**Films that contain ruthenium: net spin moment per atom and density of states near the Fermi level**

The net spin moment per atom and density of states near the Fermi level shown here for 6 films that contain ruthenium come from LDA calculations run in FLEUR MaX-R8.1. Before these calculations, all structures were relaxed with PBE.

```json
[
  {"crystal": "Ni2PtRu(100)", "crystal structure": "–", "film": "9 Å, Ru at the surface", "net moment per atom (μB)": 0.48, "DOS within 0.2 eV of the Fermi level (states/eV per atom)": 1.96},
  {"crystal": "CoRu(111)", "crystal structure": "–", "film": "8 Å, Ru at the surface", "net moment per atom (μB)": 0.55, "DOS within 0.2 eV of the Fermi level (states/eV per atom)": 1.69},
  {"crystal": "Co2Ru(0001)", "crystal structure": "CdI2 type", "film": "6.2 Å", "net moment per atom (μB)": 0.83, "DOS within 0.2 eV of the Fermi level (states/eV per atom)": 1.61},
  {"crystal": "NiRu3(10-10)", "crystal structure": "–", "film": "9 Å, Ni at the surface", "net moment per atom (μB)": 0.00, "DOS within 0.2 eV of the Fermi level (states/eV per atom)": 1.59},
  {"crystal": "CoRu3(10-10)", "crystal structure": "–", "film": "9 Å, Co at the surface", "net moment per atom (μB)": 0.39, "DOS within 0.2 eV of the Fermi level (states/eV per atom)": 1.38},
  {"crystal": "GaRu3(0001)", "crystal structure": "P6_3/mmc", "film": "6.5 Å", "net moment per atom (μB)": 0.00, "DOS within 0.2 eV of the Fermi level (states/eV per atom)": 1.33}
]
```

The highest density of states near the Fermi level in the table belongs to Ni2PtRu(100) (1.96 states/eV per atom), the lowest to GaRu3(0001) (1.33 states/eV per atom). In most cases, the crystals whose density of states near the Fermi level is higher also have a larger net spin moment per atom. Against the tendency, Ni2PtRu(100) has a higher density of states near the Fermi level than Co2Ru(0001) (1.96 states/eV per atom against 1.61 states/eV per atom) and still a net spin moment per atom that is smaller, 0.48 μB against 0.83 μB. For Co2Ru(0001), density of states near the Fermi level is 1.61 states/eV per atom and net spin moment per atom is 0.83 μB. For NiRu3(10-10), density of states near the Fermi level is nearly the same at 1.59 states/eV per atom, while net spin moment per atom is clearly different at 0.00 μB.